Below are PET-OMAD-S values of longitudinal speed of sound and lattice parameter a for 14 crystals of the Cu3Au type, obtained with UPET.

| crystal | longitudinal speed of sound (km/s) | a (Å) |
|---|---|---|
| Cu3As | 4.42 | 3.6960 |
| RhRu3 | 6.84 | 3.7681 |
| TiRh3 | 6.14 | 3.7970 |
| CuPt3 | 4.19 | 3.8398 |
| NbRh3 | 6.14 | 3.8437 |
| TaZn3 | 4.57 | 3.8668 |
| Li3As | 4.66 | 3.8879 |
| ScPt3 | 4.40 | 3.9504 |
| HgPd3 | 3.85 | 3.9710 |
| HfZn3 | 3.82 | 3.9874 |
| Ti3Al | 6.10 | 4.0085 |
| Pt3Pb | 3.57 | 4.0693 |
| Ag3Hg | 3.56 | 4.1214 |
| La3Y | 2.36 | 5.1039 |

The longitudinal speed of sound is highest for RhRu3, at 6.84 km/s, and lowest for La3Y, at 2.36 km/s. A higher longitudinal speed of sound tends to go with a smaller lattice parameter a. The trend does not hold for Ti3Al and CuPt3: with a higher longitudinal speed of sound (6.10 km/s against 4.19 km/s), Ti3Al has a larger lattice parameter a (4.0085 Å against 3.8398 Å).